Table of minimum direct gaps for a set of crystals that contain silicon

Using GPAW with HSE06@PBE, we computed the minimum direct gaps for a set of 14 crystals that contain silicon, listed in the table that follows. The crystal structures were relaxed beforehand with PBEsol. The mean atomic mass in the table is not a calculated result but follows directly from each formula.

| crystal | structure | mean atomic mass (u) | minimum direct gap (eV) |
|---|---|---|---|
| Si5GeN8 | I-4 | 23 | 5.4 |
| SiGeO4 | Imm2 | 27 | 6.1 |
| HfSi5N8 | F-43m | 31 | 4.7 |
| SiGe3O8 | Cmmm | 31 | 4.2 |
| Si3Ge2SnN8 | C2/m | 33 | 2.5 |
| WSi3O8 | C2 | 33 | 2.8 |
| SiGeSnO6 | P1 | 35 | 4.9 |
| SnSiO4 | Pnc2 | 35 | 4.4 |
| HfSiGe2O8 | C2 | 40 | 6.2 |
| Si2As2O | Cmc2_1 | 44 | 1.9 |
| Hf2SiN4 | I-42d | 63 | 2.9 |
| Si3GeSn2 | Imm2 | 66 | 0.8 |
| SiPb2N4 | I-42d | 71 | 0.6 |
| SiTe2 | I-42d | 94 | 1.9 |

On the whole, the minimum direct gap and the mean atomic mass run against each other: where the minimum direct gap is larger, the mean atomic mass tends to be lower. Not every crystal fits, though. HfSiGe2O8 has a minimum direct gap of 6.2 eV against 4.2 eV for SiGe3O8, but its mean atomic mass, at 40 u, is higher than the 31 u of SiGe3O8.

Of all the crystals, 7 contain oxygen. Their mean minimum direct gap is 4.4 eV, against 2.7 eV for the remaining ones. The largest minimum direct gap belongs to HfSiGe2O8 and the smallest minimum direct gap to SiPb2N4, with 6.2 eV and 0.6 eV respectively.